In this example, VASP 6.6.1 and PBE were used to calculate the surface energy, band gap, electron affinity and ionisation energy for 6 films that contain arsenic, and the results are collected in the table below.

```
crystal           crystal structure    film  surface energy (J/m²)  band gap (eV)  electron affinity (eV)  ionisation energy (eV)
Al2Ga2InAs5(010)                 Cm   4.1 Å                  0.463           1.73                   3.624                    5.36
Ga3In2As5(100)                 Imm2   6.3 Å                  0.533           0.45                   4.509                    4.96
GaAlAs2(100)                  P-4m2  14.3 Å                  0.643           0.84                   4.243                    5.09
CuAsS(100)                     Pnma  11.4 Å                  0.320           0.23                   4.161                    4.40
Al2GaAsP2(010)                 Imm2   3.9 Å                  0.601           1.88                   3.693                    5.58
AlGa2As2N(010)                 Imm2   7.7 Å                  0.468           0.16                   4.253                    4.42
```

One trend stands out: when the ionisation energy is higher, the band gap is in most cases larger too. Not every pair follows it. Compare AlGa2As2N(010) and CuAsS(100): the ionisation energy of AlGa2As2N(010) is 4.42 eV, that of CuAsS(100) is 4.40 eV, but for the band gap we find 0.16 eV for AlGa2As2N(010) and 0.23 eV for CuAsS(100), so the band gap of AlGa2As2N(010) is smaller. A quick scan shows that the band gap ranges from 0.16 eV for AlGa2As2N(010) up to 1.88 eV for Al2GaAsP2(010).